**Calculated density of states near the Fermi level and change in volume per atom for point defects in crystals that contain titanium**

This table holds calculated density of states near the Fermi level and change in volume per atom for 6 point defects in crystals that contain titanium. The method is optPBE-vdW, and the program is VASP 6.6.1.

```
crystal  crystal structure                      defect  DOS within 0.4 eV of the Fermi level (states/eV per atom)  change in volume (%)
Ti2GaN            P6_3/mmc                       25% C                                                      0.453                  1.38
TiAl3           Cu3Au type  Hf-doped, cell of 32 atoms                                                      0.551                  1.15
TiPd2               I4/mmm  Ni-doped, cell of 27 atoms                                                      0.680                 -0.98
Ti2In5              P4/mbm  Cd-doped, cell of 28 atoms                                                      0.742                 -0.08
Ti3In             P6_3/mmc  Zn-doped, cell of 24 atoms                                                      1.343                 -1.53
Ti                     hcp  Ir-doped, cell of 36 atoms                                                      1.383                 -0.83
```

Crystals with a higher density of states near the Fermi level mostly have a smaller change in volume per atom. Cd-doped Ti2In5 and Ni-doped TiPd2 go against this. Cd-doped Ti2In5 has the higher density of states near the Fermi level, 0.742 states/eV per atom to 0.680 states/eV per atom, while its change in volume per atom of -0.08 % is larger than the -0.98 % of Ni-doped TiPd2.